## Minimum direct gap, formation energy and density of crystals that contain barium

The values of minimum direct gap, formation energy and density shown here for 14 crystals that contain barium were obtained from calculations with r2SCAN, run in the unnamed code.

| crystal | structure | minimum direct gap (eV) | formation energy (eV/atom) | density (g/cm³) |
|---|---|---|---|---|
| Ba2H3Se6N | P-62m | 0.7 | -0.605 | 4.295 |
| BaH2 | Pnma | 3.8 | -0.637 | 4.170 |
| BaMg2As2 | P-3m1 | 2.0 | -1.157 | 4.126 |
| BaAs | P-6m2 | 1.1 | -1.256 | 4.819 |
| Ba2GaIn3O8 | P3 | 2.1 | -2.063 | 5.263 |
| BaS | CsCl type | 2.0 | -2.259 | 4.988 |
| BaSr2MgSn2O8 | P-3m1 | 2.9 | -2.445 | 5.433 |
| Ba2NaReO6 | Fm-3m | 2.4 | -2.548 | 6.744 |
| BaSrZrPbO6 | Pmmm | 2.5 | -2.724 | 6.880 |
| Ba2ZrGeO6 | P4/mmm | 2.6 | -2.964 | 6.576 |
| BaTi2PbO6 | R3m | 3.0 | -2.973 | 6.966 |
| BaAlBO3F2 | P-62c | 7.3 | -3.453 | 4.475 |
| BaCaHf2O6 | I4mm | 4.3 | -3.578 | 7.342 |
| BaMgF4 | Cmc2_1 | 8.0 | -4.017 | 4.542 |

Among these crystals, Ba2H3Se6N has the highest formation energy, -0.605 eV/atom, and BaMgF4 has the lowest, -4.017 eV/atom. As a rule, though not without exceptions, the formation energy is lower for crystals whose minimum direct gap is larger. A departure from this pattern is seen for BaH2 and Ba2NaReO6. Their minimum direct gaps are 3.8 eV and 2.4 eV, so BaH2 has the larger minimum direct gap, but the formation energies are -0.637 eV/atom and -2.548 eV/atom, so the formation energy of BaH2 is higher. Separating the table into crystals that contain oxygen and those that do not gives mean formation energies of -2.844 eV/atom for the 8 in the first group and -1.655 eV/atom for the rest.